Computed effective hole mass and formation energy in crystals of space group P321

The table below lists the effective hole mass and formation energy of 10 crystals of space group P321, all calculated with PBEsol in VASP.

\begin{tabular}{lrr}
\hline
crystal & hole mass (mₑ) & formation energy (eV/atom) \\
\hline
Si3Sn2C & 0.385 & 0.2113 \\
SnCO4 & 0.525 & -0.8102 \\
K3Sb2Cl9 & 0.787 & -1.3974 \\
Rb3Sb2Cl9 & 0.813 & -1.4285 \\
GeSnO4 & 1.658 & -1.4760 \\
Cs3Sb2Cl9 & 0.907 & -1.4823 \\
Na2TeO3 & 3.986 & -1.4874 \\
Sr3TaIn3Si2O14 & 3.760 & -2.6044 \\
Ba3TaGa3Si2O14 & 2.961 & -2.7428 \\
Mg4Ta2O9 & 1.584 & -2.7951 \\
\hline
\end{tabular}

The highest formation energy in the table belongs to Si3Sn2C (0.2113 eV/atom), and the lowest to Mg4Ta2O9 (-2.7951 eV/atom). Crystals with a larger effective hole mass tend to have a lower formation energy. Among the departures from this tendency is Na2TeO3. Its effective hole mass of 3.986 mₑ exceeds the 1.584 mₑ of Mg4Ta2O9, whereas its formation energy (-1.4874 eV/atom) is higher than the -2.7951 eV/atom found for Mg4Ta2O9. A consistent decline in formation energy appears down the group in the series K3Sb2Cl9 -1.3974 eV/atom, Rb3Sb2Cl9 -1.4285 eV/atom, Cs3Sb2Cl9 -1.4823 eV/atom.